Point defects in crystals that contain silicon, with calculated maximum atomic spin moment and gap between filled and empty levels

Calculations with PBE in SIESTA gave the maximum atomic spin moment and gap between filled and empty levels shown here. The table contains 7 point defects in crystals that contain silicon. The structures used here come from an earlier relaxation with LDA.

```
crystal    crystal structure                            defect  max. spin moment of an atom (μB)  gap between filled and empty levels (eV)
Si9Ge3N16                 P1         C-doped, cell of 28 atoms                             0.551                                      0.81
HfSi2N4                   Pm                          12.5% Ga                             0.223                                      0.00
Hf2SiSnO8              I-4m2        Bi-doped, cell of 48 atoms                             0.177                                      0.40
La2Si3O9              P6_3/m      La vacancy, cell of 27 atoms                             0.438                                      0.00
SiGeN2O                   Cc  N interstitial, cell of 31 atoms                             0.517                                      1.41
Si2N2O                Cmc2_1         F-doped, cell of 30 atoms                             0.221                                      0.18
Si3Ge3N8                  R3      Ge vacancy, cell of 27 atoms                             0.645                                      0.00
```

The maximum atomic spin moment and the gap between filled and empty levels show no clear relation in this table. The 3 crystals that contain germanium have a mean gap between filled and empty levels of 0.74 eV. The other crystals have a mean of 0.15 eV.